# Calculated minimum direct gaps for crystals of space group Cmmm

I calculated the minimum direct gaps for 16 crystals of space group Cmmm with HSE06@PBE, using GPAW 26.7.0, and put the results in the table below. The structures themselves come from an earlier relaxation with PBE, not with the method used here. The mean atomic mass is taken from the formula, not from any of the calculations.

| crystal | minimum direct gap (eV) | mean atomic mass (u) |
|---|---|---|
| SiTeO4 | 1.9 | 37 |
| Zr2SiGeO8 | 3.1 | 34 |
| HfSiO4 | 3.6 | 45 |
| Sr3PbF8 | 6.7 | 52 |
| SnSiO4 | 3.7 | 35 |
| Ca2Br2O | 4.5 | 51 |
| ZrGeO4 | 3.1 | 38 |
| MoTe2O9 | 2.6 | 41 |
| MgZnO2 | 3.7 | 30 |
| Mg3SnO4 | 1.9 | 32 |
| Ba2Cl2O | 4.7 | 72 |
| Ba3ZrSn2O9 | 3.7 | 59 |
| LaNbO4 | 4.5 | 49 |
| HfSnO4 | 3.9 | 60 |
| BaCaZr2O6 | 5.2 | 46 |
| Ge3SnO8 | 2.6 | 39 |

As a rule, a larger minimum direct gap goes along with a higher mean atomic mass in this table, though it doesn't hold for every pair. One exception is MgZnO2 compared with MoTe2O9: the minimum direct gap of MgZnO2 is larger (3.7 eV against 2.6 eV), but its mean atomic mass is lower, at 30 u against 41 u.